Calculated change in volume per atom and distance to the site's neighbours of point defects in crystals that contain thallium

Here we collect the change in volume per atom and distance to the site's neighbours of 8 point defects in crystals that contain thallium. The values come from calculations with PET-OMat-S, run in UPET.

| crystal | crystal structure | defect | change in volume (%) | mean distance to neighbours (Å) |
|---|---|---|---|---|
| Tl2Au | I4/mcm | 6.25% Pb | −0.41 | 3.572 |
| InTl | R-3m | Ag-doped, cell of 32 atoms | −1.21 | 3.333 |
| YTlS2 | R-3m | 14.3% Sn | −0.05 | 2.775 |
| TlBiSe2 | R-3m | Co-doped, +2% biaxial strain in the (0001) plane, cell of 28 atoms | −4.19 | 2.750 |
| AlTlAsP | P3m1 | Pb-doped, cell of 36 atoms | 0.45 | 2.700 |
| InTlP2 | Cm | 25% Ge, −2% biaxial strain in the (11-20) plane | 0.95 | 2.656 |
| AlTlS2 | P6_3/mmc | In-doped, cell of 32 atoms | 2.20 | 2.606 |
| AlTlNi6N2 | P4/mmm | 8.33% Zn | 2.62 | 2.041 |

Crystals with a larger distance to the site's neighbours mostly have a smaller change in volume per atom. Tl2Au with 6.25% Pb and Co-doped TlBiSe2 go against this trend. Tl2Au with 6.25% Pb has the larger distance to the site's neighbours of the two, 3.572 Å against 2.750 Å. Yet its change in volume per atom is larger: −0.41 % against −4.19 %. The 3 crystals that contain aluminium have a mean change in volume per atom of 1.76 %. The others have a mean of −0.98 %.